## Crystals of two elements: Fermi velocity and volume per atom

For 11 crystals of two elements we calculated the Fermi velocity and volume per atom with PBE in the unnamed code, and the results are gathered in the table below.

\begin{tabular}{lrr}
\hline
crystal & mean Fermi velocity (×10⁵ m/s) & volume per atom (Å³) \\
\hline
AlIn (P4/mmm) & 14.56 & 22.217 \\
AlSn (R-3m) & 13.67 & 23.065 \\
InSb (Immm) & 11.56 & 28.197 \\
NaAu (Fd-3m) & 7.26 & 20.579 \\
ScAg2 (I4/mmm) & 4.95 & 19.024 \\
TaRu3 (Cu3Au type) & 4.70 & 14.796 \\
ZrTa2 (Fmmm) & 4.04 & 19.635 \\
AgW (CsCl type) & 3.64 & 16.642 \\
HfAl (WC type) & 3.64 & 19.691 \\
FePd (CsCl type) & 2.80 & 14.200 \\
Ni3Sb (R-3m) & 1.87 & 14.731 \\
\hline
\end{tabular}

Sorting the table by Fermi velocity shows the volume per atom mostly rising with it, so crystals with a higher Fermi velocity usually have a larger volume per atom. One exception to this is TaRu3, which has a higher Fermi velocity than HfAl (4.70 ×10⁵ m/s against 3.64 ×10⁵ m/s), yet its volume per atom of 14.796 Å³ is smaller than the 19.691 Å³ of HfAl. A further exception is found in AlIn and InSb, where AlIn has the higher Fermi velocity of the two (14.56 ×10⁵ m/s versus 11.56 ×10⁵ m/s) while its volume per atom (22.217 Å³) is smaller than that of InSb (28.197 Å³). Looking at the volume per atom, the values span from 14.200 Å³ for FePd to 28.197 Å³ for InSb.